## The calculated elastic constant C44 and Debye temperature of a set of crystals of space group Fm-3m that contain nitrogen

What follows is a set of 7 crystals of space group Fm-3m that contain nitrogen, with the elastic constant C44 and Debye temperature of each worked out by calculation with MACE-MPA-0 in MACE 0.3.16.

```
crystal    C44 (GPa)  elastic Debye temperature (K)
Ni8CN           66.4                            491
Ca6AuSiN2       38.7                            361
Ca6SiBiN2       38.0                            352
Sc7ZrN8        179.4                            870
Co8CN           86.9                            552
Mg2Sc6N         53.0                            362
Mn8CN           82.2                            557
```

A higher Debye temperature tends to go with a higher elastic constant C44 in this table. The comparison of Mn8CN with Co8CN goes against the trend. With 557 K to 552 K, Mn8CN has the higher Debye temperature, but with 82.2 GPa to 86.9 GPa, its elastic constant C44 is the lower of the two. Sc7ZrN8 has the highest elastic constant C44 in the table, 179.4 GPa, and Ca6SiBiN2 the lowest elastic constant C44, 38.0 GPa.